For this report, 10 crystals of space group I-42d that contain phosphorus were studied. Their density and lattice parameter a, as calculated with PET-OMat-S+D3(BJ) in UPET, are shown in the table. The column with the mean atomic mass follows from the formula alone and is not a calculated result.

\begin{tabular}{lrrr}
\hline
crystal & mean atomic mass (u) & density (g/cm³) & a (Å) \\
\hline
LiPN2 & 16 & 2.99 & 4.507 \\
NaPN2 & 20 & 3.19 & 4.954 \\
MgSiP2 & 29 & 2.33 & 5.723 \\
CuPN2 & 31 & 5.36 & 4.459 \\
GaAlP2 & 40 & 3.26 & 5.446 \\
ZnGeP2 & 50 & 4.21 & 5.431 \\
ZnSnP2 & 62 & 4.57 & 5.626 \\
MgPbP2 & 73 & 4.67 & 5.926 \\
ZnPbP2 & 84 & 5.89 & 5.705 \\
In2AsP & 84 & 5.16 & 6.006 \\
\hline
\end{tabular}

Looking at the lattice parameter a, the two ends of the range are In2AsP with 6.006 Å and CuPN2 with 4.459 Å. When the crystals are compared, those with a higher mean atomic mass usually also show a larger lattice parameter a, though there may be exceptions. ZnGeP2 and MgSiP2 go against this tendency. ZnGeP2 has the higher mean atomic mass of the two (50 u against 29 u), but its lattice parameter a (5.431 Å) is smaller than that of MgSiP2 (5.723 Å). A further exception is CuPN2. Its mean atomic mass is higher than that of NaPN2 (31 u compared with 20 u), yet its lattice parameter a (4.459 Å) is smaller than that of NaPN2 (4.954 Å). A mean lattice parameter a of 4.640 Å is found for the 3 crystals that contain nitrogen, while the other crystals have a mean of 5.695 Å. For ZnGeP2 5.431 Å, ZnSnP2 5.626 Å, ZnPbP2 5.705 Å, where only one element is replaced by the next one down its group, the lattice parameter a goes up with each step.